The table below lists the change in volume per atom, distance to the site's neighbours and maximum gap near the Fermi level of 12 point defects in crystals that contain silicon, as calculated with PBE in Quantum ESPRESSO.

```
crystal   crystal structure                      defect  change in volume (%)  mean distance to neighbours (Å)  max. gap near the Fermi level (eV)
Si5Ge                  Imm2   P-doped, cell of 30 atoms                 -0.79                            2.384                                 0.6
SiSnC2                I-42d  Pb-doped, cell of 32 atoms                  0.82                            2.271                                 1.3
Si4GeC5                  Cm  As-doped, cell of 30 atoms                  4.86                            2.253                                 1.2
GeSiC2                  R3m  In-doped, cell of 28 atoms                  3.03                            2.208                                 0.3
Si2GeN4                  P1  Sb-doped, cell of 28 atoms                  2.83                            2.067                                 1.9
SiSn3O8                 R-3   N-doped, cell of 24 atoms                  0.65                            2.053                                 1.0
Si5GeN8                 I-4  Ga-doped, cell of 28 atoms                  2.25                            1.921                                 3.4
Sc2Si2O7               C2/m  Ga-doped, cell of 33 atoms                  2.55                            1.841                                 4.1
Si3N4                 I-43d                     12.5% O                  1.86                            1.828                                 3.1
TiSiO4                   C2                     4.17% F                  1.25                            1.774                                 3.8
SiGeO4                   Cc                      25% Al                  4.06                            1.752                                 3.8
SiO2                 P6_322  Ge-doped, cell of 36 atoms                  0.60                            1.744                                 5.0
```

The change in volume per atom ranges from -0.79 % for P-doped Si5Ge to 4.86 % for As-doped Si4GeC5. No clear relation between the change in volume per atom and the distance to the site's neighbours is seen in this table. The 6 crystals that contain germanium have a mean change in volume per atom of 2.71 %, the others one of 1.29 %.